## Crystals that contain magnesium: formation energy and mean nearest-neighbour distance

For 10 crystals that contain magnesium, we calculated the formation energy and mean nearest-neighbour distance with MACE-MPA-0, running MACE. Here is what came out. Unlike the other columns, the mean atomic mass comes straight from the formula rather than from the calculations.

\begin{tabular}{lrrr}
\hline
crystal & mean atomic mass (u) & formation energy (eV/atom) & mean nearest-neighbour distance (Å) \\
\hline
MgO (P6\_3/mmc) & 20 & -2.7911 & 2.018 \\
Mg2CdO3 (R3) & 35 & -2.1970 & 2.022 \\
LaLuMgO4 (Aem2) & 57 & -3.3261 & 2.079 \\
MgZn3Cd2O6 (Pm) & 45 & -1.5020 & 2.095 \\
Sr2MgTeO6 (Fm-3m) & 42 & -2.4722 & 2.131 \\
LiMgHBr2 (P2/m) & 38 & -1.1247 & 2.336 \\
Mg7MnAs4 (P-42m) & 44 & -0.2241 & 2.643 \\
MgAuSn (half-Heusler) & 113 & -0.4405 & 2.820 \\
Mg5Au (R32) & 53 & -0.1920 & 3.040 \\
Mg3Cd (P6\_3/mmc) & 46 & -0.0722 & 3.125 \\
\hline
\end{tabular}

Where the formation energy is higher, the mean nearest-neighbour distance is usually larger too. Compare MgO with LaLuMgO4. The formation energy is higher for MgO (-2.7911 eV/atom against -3.3261 eV/atom), but the mean nearest-neighbour distance of MgO is smaller (2.018 Å against 2.079 Å). The mean nearest-neighbour distance ranges from 2.018 Å for MgO up to 3.125 Å for Mg3Cd.